### Crystals that contain osmium: volume per atom and density

Calculations with PBE in VASP supplied the volume per atom and density shown for the 21 crystals that contain osmium in this table. The mean atomic mass in the table is not a calculated result but follows directly from the chemical formula.

```
crystal   structure  mean atomic mass (u)  volume per atom (Å³)  density (g/cm³)
K3OsAs         P4mm                    76                 51.68              2.5
K3Cd2Os        P4mm                    89                 47.62              3.1
OsBr3     ReO3 type                   107                 34.70              5.1
GdOsS3        P-6m2                    89                 25.97              5.7
SrOs          P2_13                   139                 23.81              9.7
CsOs2         F-43m                   171                 23.29             12.2
OsSb3    Cu3Au type                   139                 22.42             10.3
OsTe           Immm                   159                 20.41             12.9
Pd4Os        P6/mmm                   123                 18.59             11.0
ZrOs      CsCl type                   141                 17.67             13.2
SrOs3    Cu3Au type                   165                 17.61             15.5
TmOsH        P6/mmm                   120                 16.36             12.2
CaOs3        I4/mmm                   153                 16.22             15.6
RuOs2      I4_1/amd                   161                 15.97             16.7
Os2Re        P6/mmm                   189                 14.80             21.2
Os3Mo    Cu3Au type                   167                 14.66             18.9
CuOsGe        P-6m2                   109                 14.53             12.4
Al3Os        I4/mmm                    68                 14.52              7.8
RhOs2          Immm                   161                 14.20             18.8
Os2O       P6_3/mmc                   132                 12.11             18.1
NaOs2H6        Immm                    45                  7.63              9.9
```

No crystal here exceeds Os2Re in density, and none falls below K3OsAs, whose value of 2.5 g/cm³ compares with 21.2 g/cm³ for Os2Re. There is a broad tendency for the density to follow the mean atomic mass, so that a higher mean atomic mass mostly comes with a higher density. Compare CsOs2 with Os2O. The former has the higher mean atomic mass, 171 u against 132 u, but its density is lower, 12.2 g/cm³ against 18.1 g/cm³. CsOs2 is less dense than Os2O despite its heavier atoms, and the reason is the room each atom takes up: 23.29 Å³ against 12.11 Å³. PBE usually gives volumes slightly larger than measured, and so densities slightly too low.